This memo covers 8 crystals with the cubic perovskite structure. For each, maximum zone-centre phonon frequency without LO shift, lattice parameter a and band gap were calculated with PBE, using ABINIT 10.8.3.

| crystal | max. phonon at Γ, no LO shift (cm⁻¹) | a (Å) | band gap (eV) |
|---|---|---|---|
| CsBaI3 | 113.4 | 6.7572 | 3.5 |
| CsSrI3 | 129.4 | 6.4689 | 3.6 |
| SrZrO3 | 539.6 | 4.1757 | 3.3 |
| SrSnO3 | 651.0 | 4.1033 | 0.9 |
| NaZnF3 | 440.1 | 4.0484 | 3.4 |
| KMgH3 | 1155.9 | 4.0243 | 2.4 |
| SrTiO3 | 511.3 | 3.9334 | 1.9 |
| TiGeO3 | 544.5 | 3.8790 | 2.0 |

The band gap ranges from 0.9 eV for SrSnO3 to 3.6 eV for CsSrI3. Crystals with a higher maximum zone-centre phonon frequency without LO shift mostly have a smaller band gap.

KMgH3 and SrTiO3 do not fit. With 1155.9 cm⁻¹ against 511.3 cm⁻¹, KMgH3 has the higher maximum zone-centre phonon frequency without LO shift. Its band gap, 2.4 eV, is nonetheless larger than that of SrTiO3, 1.9 eV. A similar maximum zone-centre phonon frequency without LO shift does not mean a similar band gap. SrZrO3 and TiGeO3 show 539.6 cm⁻¹ and 544.5 cm⁻¹, but 3.3 eV and 2.0 eV. The 4 crystals that contain oxygen have a mean band gap of 2.0 eV. The others average 3.2 eV.